## Computed volume per atom, minimum direct gap, density and maximum zone-centre phonon frequency without LO shift of crystals of space group I-4

This table covers 9 crystals of space group I-4. For each crystal it gives volume per atom, minimum direct gap, density and maximum zone-centre phonon frequency without LO shift, as calculated with PBE in Quantum ESPRESSO.

| crystal | volume per atom (Å³) | minimum direct gap (eV) | density (g/cm³) | max. phonon at Γ, no LO shift (cm⁻¹) |
|---|---|---|---|---|
| ZrHfGe2O8 | 10.688 | 3.989 | 7.030 | 747.60 |
| AlNO4 | 11.350 | 6.241 | 2.560 | 919.44 |
| BAsO4 | 12.066 | 4.700 | 3.434 | 915.68 |
| BeSO4 | 12.311 | 7.032 | 2.362 | 1088.72 |
| AlPO4 | 16.017 | 5.710 | 2.107 | 1078.72 |
| AlAsO4 | 17.020 | 4.228 | 2.698 | 921.20 |
| Si9Sn | 21.660 | 1.201 | 2.848 | 489.01 |
| SiGeS4 | 24.355 | 2.510 | 2.602 | 507.80 |
| AlIn4P5 | 25.189 | 0.916 | 4.226 | 395.33 |

A higher maximum zone-centre phonon frequency without LO shift mostly goes with a larger minimum direct gap. This is a tendency, not a strict rule. The tendency fails for AlPO4 and AlNO4. The maximum zone-centre phonon frequency without LO shift is 1078.72 cm⁻¹ for AlPO4 and 919.44 cm⁻¹ for AlNO4. The minimum direct gap is 5.710 eV for AlPO4 and 6.241 eV for AlNO4, so that of AlPO4 is smaller. In the table, 6 crystals contain oxygen. Their mean maximum zone-centre phonon frequency without LO shift is 945.23 cm⁻¹, against 464.05 cm⁻¹ for the rest. The maximum zone-centre phonon frequency without LO shift ranges from 395.33 cm⁻¹ for AlIn4P5 to 1088.72 cm⁻¹ for BeSO4.

PBE usually gives volumes slightly larger than measured. Densities therefore come out slightly too low.